## Table: density and lattice parameter a for crystals of the CsCl type

For 10 crystals of the CsCl type, the density and lattice parameter a were computed with TPSS in VASP. The table shows them.

```
crystal,density (g/cm³),a (Å)
YMg,3.5,3.79
RbI,3.9,4.49
InI,5.5,4.17
YCu,6.2,3.45
TiZn,6.3,4.38
TiNi,6.7,2.98
CdAg,9.8,3.34
YIr,11.8,3.41
AlPt,12.7,3.08
AuPd,15.6,3.19
```

Of the crystals in the table, AuPd has the highest density, 15.6 g/cm³, and YMg the lowest density, 3.5 g/cm³. The lattice parameter a and the density mostly run opposite: where the lattice parameter a is larger, the density tends to be lower. Compare TiZn with YMg: lattice parameter a 4.38 Å against 3.79 Å, density 6.3 g/cm³ against 3.5 g/cm³. The lattice parameter a of TiZn is larger, and still its density is higher. The lattice parameter a of YCu is 3.45 Å, that of YIr 3.41 Å, almost equal. Their densities differ clearly, 6.2 g/cm³ against 11.8 g/cm³.